**Calculated change in volume per atom and distance to the site's neighbours for point defects in crystals that contain oxygen**

Below are the change in volume per atom and distance to the site's neighbours of 8 point defects in crystals that contain oxygen. All values come from PBEsol calculations run in GPAW.

| crystal | crystal structure | defect | change in volume (%) | mean distance to neighbours (Å) |
|---|---|---|---|---|
| SnO2 | rutile | 25% N, +3% biaxial strain in the (001) plane | 1.989 | 2.12 |
| WO3 | P4/nmm | 25% Ta | 1.852 | 1.94 |
| HfTiPb2O6 | Pmm2 | 8.33% F | 0.526 | 2.07 |
| NaFeO2 | C2/m | Ag-doped, cell of 32 atoms | 0.457 | 2.41 |
| CdCO3 | R-3c | 12.5% B | 0.108 | 1.37 |
| CoPdO2 | R-3m | 25% Cu | -1.017 | 1.93 |
| NbFePb2O6 | Pmm2 | 16.7% N | -2.254 | 2.03 |
| CdO | rock salt | 12.5% Cr | -2.361 | 2.08 |

Sorting by distance to the site's neighbours does not produce any recognizable order in the change in volume per atom.